Crystals of space group P-3m1: density of states near the Fermi level and Fermi velocity

For 15 crystals of space group P-3m1, the table gives the density of states near the Fermi level and Fermi velocity. These are calculated values, obtained with PBE in SIESTA. Before these calculations, the structures were relaxed with a different method, PBEsol. The mean atomic mass column is read off the formula of each crystal and was not calculated.

| crystal | mean atomic mass (u) | DOS within 0.2 eV of the Fermi level (states/eV per atom) | mean Fermi velocity (×10⁵ m/s) |
|---|---|---|---|
| CuAuO2 | 73 | 0.911 | 2.172 |
| VMnP2 | 42 | 0.684 | 2.631 |
| FeNiTe2 | 92 | 0.971 | 2.906 |
| FeCo2 | 58 | 0.963 | 3.123 |
| SrHfBr2 | 106 | 0.452 | 3.175 |
| CrFeTe2 | 91 | 0.491 | 3.768 |
| Cr2C | 39 | 0.712 | 3.847 |
| MnMoP2 | 53 | 0.478 | 4.001 |
| PtIr | 194 | 1.296 | 4.030 |
| IrRu | 147 | 0.853 | 5.386 |
| NiPdBi2 | 146 | 0.586 | 6.533 |
| NiSi2 | 38 | 0.291 | 9.724 |
| CuPtSn2 | 124 | 0.349 | 9.758 |
| AuPdSn2 | 135 | 0.327 | 10.265 |
| InAg2Au | 132 | 0.287 | 10.724 |

The Fermi velocity is highest for InAg2Au, at 10.724 ×10⁵ m/s, and lowest for CuAuO2, at 2.172 ×10⁵ m/s. If we compare two crystals, the one with the higher Fermi velocity will in most cases have the lower density of states near the Fermi level. One exception: PtIr has a higher Fermi velocity than VMnP2 (4.030 ×10⁵ m/s against 2.631 ×10⁵ m/s), while its density of states near the Fermi level is higher (1.296 states/eV per atom against 0.684 states/eV per atom).